Below are transverse speed of sound and elastic constant C13 of 10 crystals that contain selenium, all computed with LDA in VASP 6.6.1.

```
crystal,structure,transverse speed of sound (km/s),C13 (GPa)
Ge2SeS,P4/mmm,3.15,8
Zn2SeS,R3m,2.60,47
NaTaSeS,P-6m2,2.71,44
Sn2SeS,R-3m,2.41,51
InTlSe2,I4/mcm,1.49,22
ZnCdSe2,P-4m2,1.96,56
BeCdSeS,P3m1,2.44,47
CsKMgSe2,P-4m2,1.62,20
Cd2SeS,R3m,1.77,46
Pb2SeS,R-3m,2.02,50
```

Of all entries, Ge2SeS has the highest transverse speed of sound (3.15 km/s) and InTlSe2 the lowest (1.49 km/s). Elastic constant C13 and transverse speed of sound are not clearly related in these data. The 7 crystals that contain sulfur have a mean transverse speed of sound of 2.44 km/s. The others average 1.69 km/s.